Calculated transverse speed of sound, band gap, density and elastic constant C11 for crystals that contain oxygen

7 crystals that contain oxygen with their transverse speed of sound, band gap, density and elastic constant C11, calculated with AM05 in SIESTA.

```
crystal,transverse speed of sound (km/s),band gap (eV),density (g/cm³),C11 (GPa)
SrTiO3 (cubic perovskite),4.9,1.80,5.1,352.6
ZrO2 (P4_2/nmc),3.6,3.91,6.1,378.4
NiO (R-3m),3.2,0.51,7.1,327.6
ZnIn2O4 (spinel),3.0,1.25,6.6,204.3
Ba3GeO (Pm-3m),2.2,0.00,5.4,80.6
CsLiMoO4 (F-43m),1.6,4.33,3.3,40.2
CsLiWO4 (F-43m),1.5,4.76,4.3,41.7
```

Where transverse speed of sound is higher, elastic constant C11 is mostly higher as well. Against the trend, SrTiO3 has a higher transverse speed of sound than ZrO2, 4.9 km/s against 3.6 km/s, while its elastic constant C11 of 352.6 GPa is lower than the 378.4 GPa of ZrO2.